# A table of density and volume per atom for crystals that contain sulfur

The table below collects the density and volume per atom for 12 crystals that contain sulfur, computed with PBEsol in GPAW. One column doesn't come from the calculations at all. The mean atomic mass follows directly from each formula.

```
crystal        structure  mean atomic mass (u)  density (g/cm³)  volume per atom (Å³)
Cu10Hg2Sb4S13      I-42m                    67              5.7                  19.4
Al3S2                R32                    29              2.0                  24.1
Pb4SeS3             Pmmm                   125              7.9                  26.3
KNaNb2S6            Pmm2                    44              3.2                  22.6
CdPb2SeS2         I4/mmm                   112              7.6                  24.5
ZrSnS4              Cmmm                    56              4.1                  22.7
YGeSbS4            I-4m2                    59              4.3                  22.5
ZnAg2SnS4          I-42m                    66              4.9                  22.2
CuAgHgPbS4           I-4                    88              6.3                  23.2
Cr3Ag2TeSeS5          P3                    62              6.0                  17.0
NaAlTeS             Pmm2                    52              3.1                  28.0
Sc2GeTe2S2         I-4m2                    69              4.9                  23.6
```

As a rough rule in this table, a higher mean atomic mass goes along with a higher density, with some exceptions. Not every pair fits. With 69 u, Sc2GeTe2S2 has a higher mean atomic mass than Cr3Ag2TeSeS5 (62 u), and still its density of 4.9 g/cm³ is lower than that of Cr3Ag2TeSeS5, 6.0 g/cm³. Even with heavier atoms, Sc2GeTe2S2 comes out less dense than Cr3Ag2TeSeS5. Its atoms take up more room (23.6 Å³ against 17.0 Å³), and with density being mean atomic mass over volume per atom, that is what does it. Of all the crystals here, Pb4SeS3 gives the highest density, 7.9 g/cm³, and Al3S2 the lowest density, 2.0 g/cm³. Averaging the density over the 3 crystals that contain lead gives 7.3 g/cm³. Over the others it gives 4.2 g/cm³.

Calculations like these do not tell us whether every one of these crystals can actually be made, and some exist only on paper.